A table of band gaps for crystals of space group Imm2

For this table we took 13 crystals of space group Imm2 and ran PBEsol+D3 calculations in GPAW to get their band gaps. The structures we used had already been relaxed with PBE, a different method from the one used here. Unlike the other columns, the mean atomic mass needed no calculation, since the formula fixed it.

\begin{tabular}{lrr}
\hline
crystal & mean atomic mass (u) & band gap (eV) \\
\hline
In2Te3 & 122.49 & 0.00 \\
In3Sb2As & 110.48 & 0.00 \\
GaIn4As5 & 90.36 & 0.00 \\
In2TeS2 & 84.27 & 0.00 \\
AlGa2SbAs2 & 73.01 & 0.21 \\
Zn2CdTeS2 & 72.48 & 0.43 \\
LaZn2Si2 & 65.17 & 0.00 \\
In2S3 & 65.16 & 0.61 \\
AlGa2As2P & 57.87 & 0.93 \\
MgZn2TeS2 & 57.80 & 0.99 \\
Zn2BeTeS2 & 55.25 & 1.28 \\
SrZn2Si2 & 54.91 & 0.00 \\
Si3Ge3N8 & 29.59 & 2.00 \\
\hline
\end{tabular}

The mean atomic mass alone did not settle the band gap. Zn2BeTeS2 at 55.25 u and SrZn2Si2 at 54.91 u were close in mean atomic mass, yet their band gaps were 1.28 eV and 0.00 eV. On the whole, mean atomic mass and band gap pulled in opposite directions here. Where the mean atomic mass was higher, the band gap was mostly smaller. Zn2CdTeS2 and SrZn2Si2 were among the cases that broke the trend. With 72.48 u, Zn2CdTeS2 had a mean atomic mass that was higher than the 54.91 u of SrZn2Si2, and still its band gap of 0.43 eV was larger than the 0.00 eV of SrZn2Si2. The 5 crystals that contain indium had a mean band gap of 0.12 eV, compared with 0.73 eV for the others.